This file covers 12 crystals of four elements. Their net spin moment per atom and band gap on the k-point mesh are results of calculations with r2SCAN in VASP, not measured values. Structural relaxation was carried out separately, with PBE+U, before the properties were computed. Gaps under 0.1 eV are given as zero. The mean atomic mass is not a calculated result. It follows directly from the chemical formula.

| crystal | structure | mean atomic mass (u) | net moment per atom (μB) | gap on the k-point mesh (eV) |
|---|---|---|---|---|
| BaCr2Ga2O7 | C2/c | 41.06 | 0.50 | 1.0 |
| Li2MnCdF7 | Imma | 28.56 | 0.36 | 0.5 |
| Sr2LuNi3O7 | Pmm2 | 49.10 | 0.32 | 0.0 |
| Mn2InMo4O17 | P-3m1 | 36.69 | 0.29 | 0.0 |
| NaNiRhF6 | P4_2nm | 33.18 | 0.22 | 1.9 |
| Na2MnTl3F9 | Pmc2_1 | 59.00 | 0.20 | 1.6 |
| Rb2HfNi3F12 | R-3m | 41.86 | 0.11 | 2.8 |
| Sr4Sc2Ni2O9 | Fmmm | 41.28 | 0.00 | 0.9 |
| Na2MnGeO5 | P4/nmm | 28.17 | 0.00 | 1.4 |
| BaLuV2O6 | Cmmm | 51.02 | 0.00 | 0.0 |
| LiVAsO4 | Cmcm | 28.11 | 0.00 | 0.7 |
| Na2Zn2Co4O7 | P4_2nm | 34.96 | 0.00 | 0.3 |

These data do not suggest a clear dependence of the mean atomic mass on the net spin moment per atom.

Users should be aware that some crystals in this set exist only on paper, and that calculations of this kind do not show whether every crystal can be made.